# Change in volume per atom and distance to the site's neighbours of iron-doped crystals that contain tellurium

The table lists change in volume per atom and distance to the site's neighbours for 11 iron-doped crystals that contain tellurium, all calculated with rVV10 in the unnamed plane-wave code.

| crystal | crystal structure | defect | change in volume (%) | mean distance to neighbours (Å) |
|---|---|---|---|---|
| GeSb2Te4 | R3m | Fe-doped, cell of 28 atoms | -2.72 | 2.877 |
| ZrPtTeS3 | P3m1 | Fe-doped, cell of 24 atoms | -1.62 | 2.478 |
| Ga4Te3S | Cm | Fe-doped, cell of 32 atoms | -0.67 | 2.551 |
| NbMoTe4 | P-6m2 | Fe-doped, cell of 24 atoms | -0.62 | 2.690 |
| PtMoTe4 | P-6m2 | Fe-doped, cell of 24 atoms | -0.46 | 2.714 |
| Mo4Te4Se3S | P3m1 | Fe-doped, cell of 48 atoms | -0.33 | 2.674 |
| WMo3Te4S4 | P3m1 | Fe-doped, cell of 36 atoms | -0.33 | 2.522 |
| W4Te3Se5 | Pm | Fe-doped, cell of 24 atoms | -0.16 | 2.575 |
| ZrMo3Te8 | Pm | Fe-doped, cell of 24 atoms | -0.12 | 2.828 |
| MoTe2 | P6_3/mmc | Fe-doped, cell of 24 atoms | -0.10 | 2.696 |
| WMo3Te6Se2 | P3m1 | Fe-doped, cell of 48 atoms | 0.03 | 2.633 |

Fe-doped GeSb2Te4 shows the largest distance to the site's neighbours here (2.877 Å), Fe-doped ZrPtTeS3 the smallest (2.478 Å). Comparing the change in volume per atom with the distance to the site's neighbours row by row gives no clear pattern. For the 4 crystals that contain sulfur, the mean distance to the site's neighbours comes to 2.556 Å. The other crystals give a mean of 2.716 Å.